Using VASP with PBEsol, the maximum zone-centre phonon frequency without LO shift and volume per atom were calculated for 16 crystals that contain boron. The table shows the results. The mean atomic mass is not a result of the calculations. It follows directly from the formula.

| crystal | structure | mean atomic mass (u) | max. phonon at Γ, no LO shift (cm⁻¹) | volume per atom (Å³) |
|---|---|---|---|---|
| BaSiBH | P3m1 | 44.31 | 1973.7 | 15.60 |
| CaSnB2O6 | R-3 | 27.64 | 1222.1 | 11.03 |
| AlGaB2N4 | R3m | 21.79 | 1169.5 | 8.36 |
| ScAlB2N4 | P3m1 | 18.70 | 1145.0 | 8.99 |
| B2AsN | P3m1 | 27.64 | 950.0 | 9.68 |
| CrB2 | P6/mmm | 24.54 | 946.6 | 7.36 |
| GaBAsN | R3m | 42.37 | 905.9 | 12.71 |
| BSbN2 | P-4m2 | 40.15 | 802.2 | 10.32 |
| PdB | Pnma | 58.62 | 763.4 | 10.18 |
| B5SbAs2P2 | Imm2 | 38.76 | 745.4 | 13.55 |
| AlBBiAs | R3m | 80.42 | 599.5 | 21.82 |
| RhB | NiAs type | 56.86 | 589.6 | 9.97 |
| InBSb2 | R3m | 92.29 | 513.8 | 25.57 |
| TaSi2B | P3m1 | 61.98 | 501.4 | 13.58 |
| InBSb2 | C222 | 92.29 | 462.2 | 21.82 |
| TaSn2B | P3m1 | 107.29 | 456.9 | 20.32 |

Of all the crystals listed, BaSiBH has the highest maximum zone-centre phonon frequency without LO shift (1973.7 cm⁻¹) and TaSn2B the lowest (456.9 cm⁻¹). In most cases, a crystal with a higher maximum zone-centre phonon frequency without LO shift has a lower mean atomic mass. Against this tendency, BaSiBH has a higher maximum zone-centre phonon frequency without LO shift than CrB2 (1973.7 cm⁻¹ against 946.6 cm⁻¹) and still a higher mean atomic mass (44.31 u against 24.54 u).